Substitution energy and change in volume per atom of point defects in crystals that contain selenium

Each row of the table is one of 15 point defects in crystals that contain selenium. The columns give the substitution energy and change in volume per atom. These are results of rev-vdW-DF2 calculations in VASP.

```json
[
  {"crystal": "WMoTeSe3", "crystal structure": "P3m1", "defect": "Ta-doped, cell of 24 atoms", "substitution energy (eV)": -0.6, "change in volume (%)": 0.592},
  {"crystal": "ZnSnTeSe", "crystal structure": "P3m1", "defect": "Al-doped, cell of 32 atoms", "substitution energy (eV)": 0.0, "change in volume (%)": -0.140},
  {"crystal": "ZrHf2Se3S3", "crystal structure": "P3m1", "defect": "Br-doped, cell of 36 atoms", "substitution energy (eV)": 0.3, "change in volume (%)": 0.696},
  {"crystal": "BiSe", "crystal structure": "P-3m1", "defect": "Pb-doped, cell of 36 atoms", "substitution energy (eV)": 0.4, "change in volume (%)": -0.104},
  {"crystal": "NbFeSe4", "crystal structure": "P-6m2", "defect": "Ni-doped, cell of 24 atoms", "substitution energy (eV)": 0.4, "change in volume (%)": 0.148},
  {"crystal": "GeSn2Se6", "crystal structure": "P-3m1", "defect": "Sb-doped, cell of 36 atoms", "substitution energy (eV)": 0.6, "change in volume (%)": 0.707},
  {"crystal": "Mo4Te7Se", "crystal structure": "P3m1", "defect": "As-doped, cell of 36 atoms", "substitution energy (eV)": 0.6, "change in volume (%)": -1.482},
  {"crystal": "ZrSnSe3S", "crystal structure": "P3m1", "defect": "Sb-doped, cell of 24 atoms", "substitution energy (eV)": 0.6, "change in volume (%)": 0.401},
  {"crystal": "GeSb2Se4", "crystal structure": "R3m", "defect": "Bi-doped, cell of 28 atoms", "substitution energy (eV)": 1.1, "change in volume (%)": 0.929},
  {"crystal": "SnSe2", "crystal structure": "CdI2 type", "defect": "Zn-doped, cell of 27 atoms", "substitution energy (eV)": 1.1, "change in volume (%)": -4.292},
  {"crystal": "TiSe2", "crystal structure": "CdI2 type", "defect": "As-doped, cell of 27 atoms", "substitution energy (eV)": 1.4, "change in volume (%)": -0.818},
  {"crystal": "AlSe", "crystal structure": "P-6m2", "defect": "P-doped, cell of 32 atoms", "substitution energy (eV)": 1.5, "change in volume (%)": -1.709},
  {"crystal": "GaSe", "crystal structure": "P-6m2", "defect": "Pb-doped, cell of 32 atoms", "substitution energy (eV)": 1.7, "change in volume (%)": 2.294},
  {"crystal": "YNbSe4", "crystal structure": "P2/m", "defect": "Mo-doped, cell of 24 atoms", "substitution energy (eV)": 1.7, "change in volume (%)": -1.183},
  {"crystal": "HfTiSe2S2", "crystal structure": "P2/m", "defect": "Sb-doped, cell of 24 atoms", "substitution energy (eV)": 3.5, "change in volume (%)": 2.605}
]
```

The substitution energy does not tell us much about the change in volume per atom here.